Gap between filled and empty levels, change in volume per atom and distance to the site's neighbours of point defects in crystals that contain oxygen

I calculated the gap between filled and empty levels, change in volume per atom and distance to the site's neighbours of 16 point defects in crystals that contain oxygen with r2SCAN+rVV10, using VASP 6.6.1, and collect the results in the table below.

```
crystal    crystal structure                      defect  gap between filled and empty levels (eV)  change in volume (%)  mean distance to neighbours (Å)
MoO3                    Pnma                    12.5% Zr                                      0.57                  -2.3                           2.0673
PbO                   P4/nmm  Ge-doped, cell of 32 atoms                                      1.25                  -2.1                           2.0412
ZrO2                P4_2/nmc   V-doped, cell of 24 atoms                                      0.48                  -1.9                           1.8586
PbC2O4                   P-1   N-doped, cell of 28 atoms                                      1.11                  -0.7                           1.3011
NiIClO8                   R3   N-doped, cell of 33 atoms                                      1.23                   0.4                           1.4933
BaZrO3      cubic perovskite  In-doped, cell of 40 atoms                                      0.00                   0.4                           2.1472
WMoO6                     Pm   N-doped, cell of 32 atoms                                      1.27                   0.8                           1.9791
CaSb2O6                P-31m                     16.7% N                                      1.82                   2.1                           2.0734
Al3GaO6                   R3  Ge-doped, cell of 40 atoms                                      0.48                   2.2                           2.0627
CdH2O2                 P-3m1  Sb-doped, cell of 45 atoms                                      0.00                   2.5                           2.2925
CsCuO                   Cmcm  Pb-doped, cell of 36 atoms                                      0.00                   2.7                           2.2572
Sc2Ti2O7                C2/m                      25% Pb                                      0.11                   3.4                           2.3024
CeO2                fluorite   P-doped, cell of 24 atoms                                      0.00                   5.2                           2.5385
Ba2TaAlO6             P4/mmm  Pb-doped, cell of 40 atoms                                      0.17                   7.2                           2.2843
SrBi2O4                 C2/m  Se-doped, cell of 28 atoms                                      2.73                  10.5                           2.5858
BaO2                  I4/mmm                      10% Cl                                      0.83                  11.2                           2.3127
```

As a rule, though not without exception, a crystal with a larger distance to the site's neighbours also has a larger change in volume per atom here. I find a departure from this tendency in MoO3 with 12.5% Zr and N-doped NiIClO8. The distance to the site's neighbours is 2.0673 Å for MoO3 with 12.5% Zr and 1.4933 Å for N-doped NiIClO8, so it is larger for MoO3 with 12.5% Zr, yet the change in volume per atom of MoO3 with 12.5% Zr, -2.3 %, is smaller than the 0.4 % of N-doped NiIClO8.